Results for the defect formation energy and density of states near the Fermi level of point defects in crystals that contain tellurium

For 9 point defects in crystals that contain tellurium, the defect formation energy and density of states near the Fermi level were computed at the PBEsol level with CP2K. The values are given in the table.

| crystal | crystal structure | defect | defect formation energy (eV) | DOS within 0.4 eV of the Fermi level (states/eV per atom) |
|---|---|---|---|---|
| NiTe | NiAs type | H interstitial, cell of 33 atoms | 1.03 | 0.585 |
| NiPtTe2 | R3m | Ni-on-Te antisite (next to 3 Ni), cell of 28 atoms | 2.59 | 0.573 |
| PtTe2 | CdI2 type | Pt interstitial, cell of 28 atoms | 1.55 | 0.434 |
| TiSn3Te4S4 | R3m | S vacancy (next to 2 Sn and 1 Ti), cell of 23 atoms | 1.28 | 0.416 |
| ScTaGe2Te2 | P4mm | Te interstitial, cell of 25 atoms | 6.83 | 0.391 |
| PdTe | P4_2/m | Pd interstitial, cell of 33 atoms | 0.28 | 0.389 |
| HfSnTe2S2 | Imma | Sn-on-Hf antisite, cell of 24 atoms | 3.07 | 0.345 |
| CdSnTe2 | R-3m | Sn interstitial, cell of 29 atoms | 2.07 | 0.284 |
| Hf2SiGeTe2 | P-4m2 | O interstitial, cell of 25 atoms | −2.32 | 0.195 |

Among these crystals, the density of states near the Fermi level was highest for the H interstitial in NiTe, with 0.585 states/eV per atom, and lowest for the O interstitial in Hf2SiGeTe2, with 0.195 states/eV per atom. The values gave no indication of a clear link between the defect formation energy and the density of states near the Fermi level.

Only neutral defects were considered, with energies referenced to atoms exchanged with the pure elements.